# Density of states near the Fermi level and surface energy for a set of films with (110) faces

The density of states near the Fermi level and surface energy in the following table were computed in SIESTA with revPBE, for 6 films with (110) faces.

```
crystal	crystal structure	film	DOS within 0.2 eV of the Fermi level (states/eV per atom)	surface energy (J/m²)
W(110)	bcc	9.0 Å	0.73	3.3
TiN(110)	rock salt	8.9 Å	0.39	2.6
AlNi(110)	CsCl type	16.4 Å	0.51	1.7
TiZn2Ni2Au(110)	P4mm	6.3 Å	0.64	1.6
LaMgAlAu(110)	F-43m	10.2 Å	0.67	0.8
PdSn4(110)	Ccce	8.6 Å	0.45	0.5
```

I don't see a clear connection between the density of states near the Fermi level and the surface energy in these results. W(110) has the highest density of states near the Fermi level in the table, 0.73 states/eV per atom, and TiN(110) the lowest, 0.39 states/eV per atom.